In this section I turn to 18 nitrogen-doped crystals. Their distance to the site's neighbours and substitution energy, as listed below, come from calculations with PBE that I carried out in Quantum ESPRESSO.

<table>
<tr><th>crystal</th><th>crystal structure</th><th>defect</th><th>mean distance to neighbours (Å)</th><th>substitution energy (eV)</th></tr>
<tr><td>GePb2C</td><td>R3m</td><td>N-doped, cell of 28 atoms</td><td>2.4401</td><td>-1.1</td></tr>
<tr><td>Ta2Pb2O7</td><td>Fd-3m</td><td>N-doped, cell of 44 atoms</td><td>2.3083</td><td>4.5</td></tr>
<tr><td>Hf2TiC3</td><td>P-3m1</td><td>N-doped, cell of 24 atoms</td><td>2.2662</td><td>-2.0</td></tr>
<tr><td>PbO2</td><td>P4_2/mnm</td><td>N-doped, cell of 24 atoms</td><td>2.2625</td><td>4.1</td></tr>
<tr><td>In4AsP3</td><td>Pm</td><td>N-doped, cell of 32 atoms</td><td>2.2580</td><td>1.4</td></tr>
<tr><td>Ti4C3</td><td>R-3m</td><td>N-doped, cell of 28 atoms</td><td>2.2028</td><td>-1.3</td></tr>
<tr><td>Ga3In3As4P2</td><td>C222</td><td>N-doped, cell of 24 atoms</td><td>2.1852</td><td>1.5</td></tr>
<tr><td>TiNb3Al2C2</td><td>P3m1</td><td>N-doped, cell of 32 atoms</td><td>2.1467</td><td>-1.3</td></tr>
<tr><td>HfO2</td><td>P2_1/c</td><td>N-doped, cell of 24 atoms</td><td>2.1254</td><td>5.4</td></tr>
<tr><td>HfTiO4</td><td>I-4m2</td><td>N-doped, cell of 30 atoms</td><td>2.0707</td><td>5.5</td></tr>
<tr><td>Si3Ge</td><td>R-3m</td><td>N-doped, cell of 32 atoms</td><td>2.0587</td><td>1.6</td></tr>
<tr><td>AlP</td><td>zinc blende</td><td>N-doped, cell of 32 atoms</td><td>2.0060</td><td>-0.2</td></tr>
<tr><td>MoSi2C3</td><td>P3m1</td><td>N-doped, cell of 48 atoms</td><td>1.9886</td><td>-1.5</td></tr>
<tr><td>Al2CS</td><td>R3m</td><td>N-doped, −2% biaxial strain in the (0001) plane, cell of 28 atoms</td><td>1.9707</td><td>-1.7</td></tr>
<tr><td>TiSi4C5</td><td>R3m</td><td>N-doped, cell of 40 atoms</td><td>1.9470</td><td>-0.9</td></tr>
<tr><td>IrO2</td><td>P4_2/mnm</td><td>N-doped, cell of 24 atoms</td><td>1.9311</td><td>1.7</td></tr>
<tr><td>BaSrTi2O6</td><td>P4mm</td><td>N-doped, cell of 40 atoms</td><td>1.8624</td><td>5.2</td></tr>
<tr><td>Re2MoO9</td><td>Cmmm</td><td>N-doped, cell of 24 atoms</td><td>1.8615</td><td>3.7</td></tr>
</table>

I have looked for a pattern linking substitution energy and distance to the site's neighbours in these data and found none that is clear. The 3 crystals that contain lead have a mean distance to the site's neighbours of 2.3370 Å, the others one of 2.0587 Å. Each defect is taken as neutral, and atoms are exchanged with the pure elements when computing its energy.